Here you will find calculated values of the distance to the site's neighbours and change in volume per atom for 14 point defects in crystals that contain tungsten. The calculations were done with PBE in VASP 6.6.1.

| crystal | crystal structure | defect | mean distance to neighbours (Å) | change in volume (%) |
|---|---|---|---|---|
| NbAl10W | P312 | Ta-doped, cell of 48 atoms | 2.832 | -0.01 |
| Al5W | P6_322 | Ga-doped, cell of 36 atoms | 2.798 | 0.06 |
| WGe2 | I4/mmm | Al-doped, cell of 27 atoms | 2.741 | -0.26 |
| W3Si4Ge2 | I4/mmm | 25% Al | 2.685 | -0.16 |
| W2MoSi6 | Immm | 5.56% Ge | 2.660 | 0.70 |
| NbV2WSi8 | Pmmm | Ti-doped, cell of 24 atoms | 2.635 | 1.27 |
| W2As3 | C2/m | 16.7% Si | 2.566 | -1.94 |
| WN | WC type | O-doped, +1.2% biaxial strain in the (0001) plane, cell of 36 atoms | 2.349 | 1.51 |
| Zr2Hf2WC5 | R-3m | 20% N | 2.325 | -1.41 |
| Ti3WC4 | R-3m | Mo-doped, cell of 32 atoms | 2.171 | -0.06 |
| TaW5N6 | P3m1 | 16.7% O | 2.150 | -0.18 |
| ReWO6 | P4/mmm | F-doped, cell of 32 atoms | 2.087 | 0.73 |
| WO3 | ReO3 type | F-doped, cell of 32 atoms | 2.018 | 0.39 |
| RuWO5 | Pmma | Nb-doped, cell of 28 atoms | 1.941 | 1.17 |

Of all crystals in the table, O-doped WN has the largest change in volume per atom (1.51 %) and W2As3 with 16.7% Si the smallest (-1.94 %). There is no clear connection between the change in volume per atom and the distance to the site's neighbours among these crystals.